The table below lists the density and mean nearest-neighbour distance of 19 crystals that contain carbon, calculated with MACE-MPA-0+D3(BJ) in MACE 0.3.16. Unlike the other columns, the mean atomic mass is taken from the formula rather than calculated.

```
crystal,mean atomic mass (u),density (g/cm³),mean nearest-neighbour distance (Å)
H4CSN2 (Pmc2_1),10,1.47,1.149
TeH5C9ClO (P-1),17,2.26,1.297
LiCNO (R3m),12,1.77,1.447
MgCO3 (R-3c),17,2.96,1.459
SiGeCO6 (P2),23,3.12,1.504
NaCNO (R3m),16,1.89,1.515
BC2N (P222_1),12,3.44,1.552
Ag2CO3 (P6_3/mmc),46,5.40,1.710
CsCSN (Pnma),48,3.02,1.788
SiC (wurtzite),20,3.20,1.888
Si6GeC7 (I-4m2),23,3.65,1.895
Si7PbC8 (P3m1),31,4.60,1.913
Si2SnC3 (P3m1),35,4.81,1.920
Si3SnC4 (P-43m),31,4.53,1.935
Si2SnC3 (I-4m2),35,4.87,1.942
SiSnC2 (P-4m2),43,5.46,1.981
Al2CS (R3m),25,2.69,2.022
NbAlC2 (P6_3mc),36,4.56,2.023
SrMg2CO (P3m1),33,3.61,2.285
```

Of all entries, SiSnC2 has the highest density at 5.46 g/cm³, while H4CSN2 has the lowest at 1.47 g/cm³. Density and mean atomic mass tend to rise together here, with some exceptions.

Compare Si7PbC8 with CsCSN. The density of Si7PbC8 is higher (4.60 g/cm³ against 3.02 g/cm³), yet its mean atomic mass (31 u) is lower than that of CsCSN (48 u). Volume per atom explains the result: 26.24 Å³ for CsCSN against 11.27 Å³ for Si7PbC8. This more than offsets the heavier atoms of CsCSN and makes it the less dense crystal. Averaged over the 4 crystals that contain tin, the density is 4.92 g/cm³, against 3.18 g/cm³ for the rest.